The following mean nearest-neighbour distance, product of resistivity and mean free path and phonon-limited resistivity at 300 K of 6 crystals that contain cobalt were calculated with the unnamed plane-wave code at the r2SCAN level.

\begin{tabular}{lrrrr}
\hline
crystal & structure & mean nearest-neighbour distance (Å) & resistivity × mean free path (×10⁻¹⁶ Ω m²) & resistivity from phonons at 300 K (μΩ cm) \\
\hline
CoTe2 & CdI2 type & 2.542 & 15.683 & 26 \\
CoPtO2 & R-3m & 1.921 & 22.301 & 4 \\
Al2CoRu & P4/mmm & 2.510 & 10.502 & 7 \\
AlGaCo2 & Heusler & 2.453 & 17.518 & 5 \\
TaCo2Cu & P4/mmm & 2.529 & 33.467 & 10 \\
Co2WMo & Cmmm & 2.616 & 7.582 & 7 \\
\hline
\end{tabular}

- The mean nearest-neighbour distances span 1.921 Å (CoPtO2) to 2.616 Å (Co2WMo).
- In general, the phonon-limited resistivity at 300 K is higher where the mean nearest-neighbour distance is larger.
- Compare Co2WMo with TaCo2Cu: the mean nearest-neighbour distance is 2.616 Å against 2.529 Å, while the phonon-limited resistivity at 300 K is 7 μΩ cm against 10 μΩ cm, so the phonon-limited resistivity at 300 K of Co2WMo is lower despite its larger mean nearest-neighbour distance.
- The mean nearest-neighbour distance barely separates CoTe2 (2.542 Å) from TaCo2Cu (2.529 Å). The phonon-limited resistivity at 300 K does: 26 μΩ cm against 10 μΩ cm.